## Worked example: maximum shift of a host atom, outward shift of the neighbours and defect formation energy of hafnium vacancies

Using VASP 6.6.1 at the PBEsol level, we computed the maximum shift of a host atom, outward shift of the neighbours and defect formation energy of 12 hafnium vacancies. The table collects these results.

```json
[
  {"crystal": "Hf8N5", "crystal structure": "P-4m2", "defect": "Hf vacancy (site 4 of 4), cell of 25 atoms", "max. shift of a host atom (Å)": 0.128, "mean outward shift of neighbours (Å)": 0.025, "defect formation energy (eV)": 1.31},
  {"crystal": "HfNi2Si2", "crystal structure": "I4/mmm", "defect": "Hf vacancy, cell of 24 atoms", "max. shift of a host atom (Å)": 0.081, "mean outward shift of neighbours (Å)": 0.001, "defect formation energy (eV)": 4.12},
  {"crystal": "Hf3CN2", "crystal structure": "C2/m", "defect": "Hf vacancy (site 1 of 4), cell of 23 atoms", "max. shift of a host atom (Å)": 0.116, "mean outward shift of neighbours (Å)": 0.091, "defect formation energy (eV)": 4.56},
  {"crystal": "HfTi3CN", "crystal structure": "Amm2", "defect": "Hf vacancy, cell of 23 atoms", "max. shift of a host atom (Å)": 0.102, "mean outward shift of neighbours (Å)": 0.042, "defect formation energy (eV)": 4.82},
  {"crystal": "HfNbCN", "crystal structure": "P-6m2", "defect": "Hf vacancy, cell of 31 atoms", "max. shift of a host atom (Å)": 0.069, "mean outward shift of neighbours (Å)": 0.053, "defect formation energy (eV)": 5.37},
  {"crystal": "Hf5NbAl2C4", "crystal structure": "P3m1", "defect": "Hf vacancy (site 3 of 5), cell of 35 atoms", "max. shift of a host atom (Å)": 0.106, "mean outward shift of neighbours (Å)": 0.104, "defect formation energy (eV)": 5.61},
  {"crystal": "HfMo2", "crystal structure": "cubic Laves", "defect": "Hf vacancy, cell of 23 atoms", "max. shift of a host atom (Å)": 0.009, "mean outward shift of neighbours (Å)": -0.007, "defect formation energy (eV)": 5.81},
  {"crystal": "Hf2CN", "crystal structure": "P2/m", "defect": "Hf vacancy (site 4 of 4), cell of 23 atoms", "max. shift of a host atom (Å)": 0.114, "mean outward shift of neighbours (Å)": 0.082, "defect formation energy (eV)": 6.66},
  {"crystal": "HfTi3C2N2", "crystal structure": "Pmmm", "defect": "Hf vacancy, cell of 31 atoms", "max. shift of a host atom (Å)": 0.083, "mean outward shift of neighbours (Å)": 0.026, "defect formation energy (eV)": 7.08},
  {"crystal": "HfTiC2", "crystal structure": "R-3m", "defect": "Hf vacancy, cell of 27 atoms", "max. shift of a host atom (Å)": 0.068, "mean outward shift of neighbours (Å)": 0.066, "defect formation energy (eV)": 9.23},
  {"crystal": "ZrHf2TiO8", "crystal structure": "I-42m", "defect": "Hf vacancy, cell of 23 atoms", "max. shift of a host atom (Å)": 0.818, "mean outward shift of neighbours (Å)": 0.311, "defect formation energy (eV)": 15.39},
  {"crystal": "HfTiO4", "crystal structure": "P-42_1m", "defect": "Hf vacancy, cell of 23 atoms", "max. shift of a host atom (Å)": 0.511, "mean outward shift of neighbours (Å)": 0.182, "defect formation energy (eV)": 16.52}
]
```

Compare the outward shift of the neighbours with the maximum shift of a host atom: where one is larger, the other is usually larger too. Compare the Hf vacancy in HfTiC2 with the Hf vacancy in Hf8N5. Although the Hf vacancy in HfTiC2 has the larger outward shift of the neighbours of the two (0.066 Å against 0.025 Å), its maximum shift of a host atom of 0.068 Å is smaller than the 0.128 Å of the Hf vacancy in Hf8N5. The outward shift of the neighbours is largest for the Hf vacancy in ZrHf2TiO8, at 0.311 Å, and smallest for the Hf vacancy in HfMo2, at -0.007 Å.

These are neutral defects. The energies assume that atoms are exchanged with the pure elements.